# Computed density and maximum atomic spin moment across crystals of space group P-3m1

Calculated with PBE+D3(BJ) in GPAW, the density and maximum atomic spin moment of 7 crystals of space group P-3m1 are collected in the table below.

| crystal | density (g/cm³) | max. spin moment of an atom (μB) |
|---|---|---|
| NbReS4 | 6.30 | 0.3 |
| V2Se2S | 4.28 | 1.8 |
| Hf2VSnSe8 | 6.88 | 1.3 |
| ZrVO4 | 4.51 | 1.1 |
| Mn2Sb2Te5 | 6.70 | 4.0 |
| ReMoTe4 | 9.12 | 0.5 |
| Nb3VSe4S4 | 5.63 | 0.7 |

The density and the maximum atomic spin moment vary here without an evident connection. At 4.0 μB, the maximum atomic spin moment of Mn2Sb2Te5 is the largest in the set, and at 0.3 μB, that of NbReS4 is the smallest.